Crystals that contain cobalt: longitudinal speed of sound, transverse speed of sound and maximum zone-centre phonon frequency without LO shift

Here we look at 8 crystals that contain cobalt. Their longitudinal speed of sound, transverse speed of sound and maximum zone-centre phonon frequency without LO shift were calculated with SevenNet-l3i5, using SevenNet, and are collected in the table.

| crystal | structure | longitudinal speed of sound (km/s) | transverse speed of sound (km/s) | max. phonon at Γ, no LO shift (cm⁻¹) |
|---|---|---|---|---|
| CoNiAu2Sn4 | C2/m | 3.5 | 1.55 | 199.44 |
| Co2AgIr | Pmmm | 4.6 | 2.42 | 214.19 |
| FeCoNiPt | Pmmm | 5.0 | 2.54 | 256.37 |
| AlGaCo | half-Heusler | 5.0 | 2.18 | 259.32 |
| Mg3CdCo2Te6 | Pm | 3.0 | 1.33 | 261.82 |
| TiTaCo6 | P-6m2 | 5.4 | 2.35 | 274.37 |
| Fe3Co3Ni4Pd2 | Cm | 5.4 | 2.78 | 327.47 |
| Al6CoNi3Ru2 | Cmmm | 6.4 | 2.92 | 349.87 |

In this set, no crystal has a maximum zone-centre phonon frequency without LO shift above that of Al6CoNi3Ru2 (349.87 cm⁻¹), and none has one below that of CoNiAu2Sn4 (199.44 cm⁻¹). On the whole, a higher longitudinal speed of sound goes with a higher maximum zone-centre phonon frequency without LO shift in this table. A case that runs against it is Co2AgIr, whose longitudinal speed of sound of 4.6 km/s exceeds the 3.0 km/s of Mg3CdCo2Te6, while its maximum zone-centre phonon frequency without LO shift of 214.19 cm⁻¹ is lower than the value for Mg3CdCo2Te6, 261.82 cm⁻¹.